## Computed phonon-limited resistivity at 300 K and elastic constant C44 across crystals that contain molybdenum

The table below lists the phonon-limited resistivity at 300 K and elastic constant C44 of 12 crystals that contain molybdenum, all calculated with PBEsol in the unnamed plane-wave code.

| crystal | structure | resistivity from phonons at 300 K (μΩ cm) | C44 (GPa) |
|---|---|---|---|
| Co2RuMo | P4/mmm | 12 | 219 |
| AlWMo2 | P4_2/mmc | 20 | 114 |
| Ru2WMo | P4/mmm | 13 | 162 |
| Mo2Si3Ge | P4mm | 16 | 193 |
| Nb4MoCN4 | P3m1 | 37 | 201 |
| TiVIrMo | F-43m | 17 | 99 |
| W3Mo | P4/mmm | 5 | 138 |
| Pt4Mo | I4/m | 24 | 162 |
| Ta2WMo3 | P4/mmm | 4 | 100 |
| TaMo3N4 | P-3m1 | 16 | 240 |
| Ta2Mo2CN | I-4m2 | 28 | 137 |
| TaMo3N4 | P-6m2 | 33 | 258 |

Sorting by elastic constant C44 tells little about the phonon-limited resistivity at 300 K here, as the two do not appear to be related. Despite a very similar elastic constant C44, 138 GPa and 137 GPa, the phonon-limited resistivity at 300 K of W3Mo (5 μΩ cm) is clearly different from that of Ta2Mo2CN (28 μΩ cm). Splitting the table, the 4 crystals that contain nitrogen come to a mean phonon-limited resistivity at 300 K of 28 μΩ cm, and the others to 14 μΩ cm.